Listed below are 15 point defects in crystals that contain carbon with their distance to the site's neighbours and change in volume per atom. All values were computed with CHGNet 0.3.0 using the chgnet package.

| crystal | crystal structure | defect | mean distance to neighbours (Å) | change in volume (%) |
|---|---|---|---|---|
| Ti6P5C | P2/m | 20% O | 2.27 | -6.256 |
| Si6Ge5C | Cm | 20% P | 2.30 | -2.799 |
| SiC | wurtzite | 12.5% P | 1.85 | -0.542 |
| HfTiCN | P4/mmm | 12.5% V, −1% biaxial strain in the (001) plane | 2.19 | -0.464 |
| WC | WC type | 5.56% Mo | 2.23 | -0.183 |
| Ti2AlC | P6_3/mmc | 12.5% Zn | 2.98 | -0.113 |
| Hf3TiSi2C6 | P31m | Al-doped, cell of 36 atoms | 2.18 | 0.338 |
| Ti2C | Fd-3m | 12.5% B | 2.20 | 1.155 |
| Hf2CN4 | P-3m1 | Sn-doped, cell of 28 atoms | 2.13 | 1.273 |
| Ti4C3 | C2/m | 6.25% Pb, +3% biaxial strain in the (10-10) plane | 2.27 | 2.712 |
| Si4SnC5 | P3m1 | 25% Ga | 2.01 | 2.990 |
| Ta3CN2 | Amm2 | 8.33% Bi | 2.48 | 3.144 |
| HfSiC2 | P3m1 | 5.56% P | 2.35 | 3.307 |
| LuNi2B2C | I4/mmm | 25% Al | 2.23 | 3.582 |
| CuBC4N4 | P-43m | Pb-doped, cell of 40 atoms | 2.54 | 4.866 |

Pb-doped CuBC4N4 shows the largest change in volume per atom of the set, 4.866 %, and Ti6P5C with 20% O the smallest, -6.256 %. The data give no clear trend of change in volume per atom with distance to the site's neighbours.